This page gathers band gap and mean nearest-neighbour distance for 15 crystals of 5 elements. None of these numbers are measured. They come from PBE calculations run in VASP. The mean atomic mass does not come out of the calculations but follows from the chemical formula.

| crystal | mean atomic mass (u) | band gap (eV) | mean nearest-neighbour distance (Å) |
|---|---|---|---|
| GeSnBiSb3Te8 (Pm) | 127.60 | 0.00 | 3.00 |
| ScTaAlGaSi2 (C2) | 63.13 | 0.00 | 2.67 |
| Ca3Zn6Bi2As3P (P31m) | 79.08 | 0.00 | 2.65 |
| La2AlPt4Si2Ge (P2_1/m) | 121.39 | 0.00 | 2.65 |
| HfSnTeSe2S (P1) | 102.47 | 0.68 | 2.51 |
| ZrHfNbNiSi4 (P1) | 66.71 | 0.00 | 2.48 |
| Mg2Zn2TeSe2S (Fmm2) | 62.12 | 1.68 | 2.48 |
| AlGaIn2AsP3 (R3m) | 61.77 | 0.27 | 2.47 |
| Al2GaIn3AsP5 (Cm) | 58.16 | 0.92 | 2.44 |
| Ta2Nb2TeC2S (Pmm2) | 91.42 | 0.00 | 2.40 |
| Sc2GaInCd2C4 (I-42m) | 54.73 | 0.39 | 2.35 |
| W2Pb6Br3ClO10 (Amm2) | 93.00 | 2.49 | 2.28 |
| BaSr3Ca2Mo2O12 (P-4m2) | 43.21 | 2.05 | 2.16 |
| SrCaNbFeO6 (F-43m) | 37.24 | 0.00 | 2.12 |
| CaLiLaHf3O9 (P3m1) | 57.69 | 3.49 | 2.08 |

- Crystals with a higher mean atomic mass tend to have a larger mean nearest-neighbour distance as well, though not in every case.
- Not every pair follows this. For W2Pb6Br3ClO10 the mean atomic mass is 93.00 u and the mean nearest-neighbour distance is 2.28 Å. For Mg2Zn2TeSe2S they are 62.12 u and 2.48 Å. So the higher mean atomic mass here comes with the smaller mean nearest-neighbour distance.
- The largest mean nearest-neighbour distance in the table belongs to GeSnBiSb3Te8 (3.00 Å). The smallest mean nearest-neighbour distance belongs to CaLiLaHf3O9 (2.08 Å).